## Computed values of effective electron mass and elastic constant C12 for crystals with the cubic perovskite structure

Calculations with LAK, run in VASP, provide the effective electron mass and elastic constant C12 of the 9 crystals with the cubic perovskite structure listed below.

\begin{tabular}{lrr}
\hline
crystal & electron mass (mₑ) & C12 (GPa) \\
\hline
BaSnO3 & 0.2 & 95 \\
SrSnO3 & 0.2 & 95 \\
SrHfSe3 & 0.2 & 38 \\
SrHfS3 & 0.3 & 43 \\
TiGeO3 & 0.3 & 119 \\
KPbCl3 & 0.3 & 8 \\
SrHfO3 & 0.5 & 85 \\
SrZrO3 & 0.5 & 79 \\
SrTiO3 & 0.6 & 101 \\
\hline
\end{tabular}

At the upper end of the range of elastic constants C12 stands TiGeO3 with 119 GPa, and at the lower end KPbCl3 with 8 GPa. Within this set, the elastic constant C12 does not follow the effective electron mass in any recognizable way. Those 6 crystals in the table that contain oxygen average 96 GPa in elastic constant C12, while the others average 30 GPa.